A table of density and formation energy for crystals that contain antimony

This table shows the density and formation energy of 14 crystals that contain antimony. None of the values is measured: all were calculated in Quantum ESPRESSO with LDA.

| crystal | density (g/cm³) | formation energy (eV/atom) |
|---|---|---|
| PtSb4 (Ccce) | 9.357 | -0.0764 |
| SrAlAg2Sb (I4mm) | 6.776 | -0.4440 |
| La4Sb3As (Pm-3m) | 6.538 | -1.3029 |
| Mg4Ag4Sb3As (P-43m) | 6.319 | -0.2637 |
| CuSbI4 (P2/m) | 5.951 | -0.5264 |
| Ga2BSb3 (P3m1) | 5.909 | 0.1871 |
| InSb (wurtzite) | 5.877 | -0.0781 |
| Ga6SbAs3N2 (P3m1) | 5.779 | -0.0826 |
| K2NbSbO6 (Fm-3m) | 5.254 | -2.4080 |
| KNaNbSbO6 (F-43m) | 5.117 | -2.3578 |
| Ga3SbP2 (I-4m2) | 4.923 | -0.2520 |
| AlGaSbAs (P3m1) | 4.883 | -0.2391 |
| CaMg2SbN (P4/mmm) | 4.223 | -0.9666 |
| Al3SbP2 (P3m1) | 3.243 | -0.3823 |

If we compare the formation energy with the density, no clear pattern appears in this set of crystals. The density ranges from 3.243 g/cm³ for Al3SbP2 to 9.357 g/cm³ for PtSb4.

LDA usually gives volumes slightly smaller than measured, and so densities slightly too high.